The table below lists the mean nearest-neighbour distance and formation energy of 7 crystals that contain silicon, all calculated with PET-OMat-S in UPET.

| crystal | structure | mean nearest-neighbour distance (Å) | formation energy (eV/atom) |
|---|---|---|---|
| TiSi3SnC3 | P3m1 | 2.01 | 0.33 |
| InNiSi | I4mm | 2.56 | 0.04 |
| Si5Ge2 | Imma | 2.38 | 0.01 |
| Mg7CdSi4 | P-43m | 2.75 | -0.11 |
| ZrTi2NbSi4 | Pmm2 | 2.62 | -0.48 |
| Mn3FeSi4 | R3 | 2.28 | -0.49 |
| Hf2Si3GeN8 | Pm | 1.80 | -1.03 |

The formation energy ranges from -1.03 eV/atom for Hf2Si3GeN8 to 0.33 eV/atom for TiSi3SnC3. Knowing the mean nearest-neighbour distance of a crystal in this table tells us little about its formation energy. Not all of these crystals are necessarily possible to make, and calculations like these do not settle the matter. Some of them exist only on paper.